Calculations with PBEsol in VASP were carried out for 7 crystals of space group P6_3/mmc. The table lists the resulting maximum atomic spin moment, volume per atom and formation energy.

```
crystal   max. spin moment of an atom (μB)  volume per atom (Å³)  formation energy (eV/atom)
EuPdSb                               6.434                23.974                      -0.974
NaSmO2                               5.013                17.790                      -2.402
CeNiAs                               0.604                18.529                      -1.011
NiAgO2                               0.584                11.096                      -0.655
LiTi2                                0.458                15.748                       0.426
Nb2Co3Ru                             0.312                12.925                      -0.204
TiAs                                 0.224                16.798                      -0.891
```

The highest formation energy in the table belonged to LiTi2, at 0.426 eV/atom, and the lowest to NaSmO2, at -2.402 eV/atom. As a rule, where the volume per atom was larger, the formation energy was lower. Against the tendency, EuPdSb shows a larger volume per atom than NaSmO2 (23.974 Å³ vs. 17.790 Å³), while its formation energy is higher (-0.974 eV/atom vs. -2.402 eV/atom).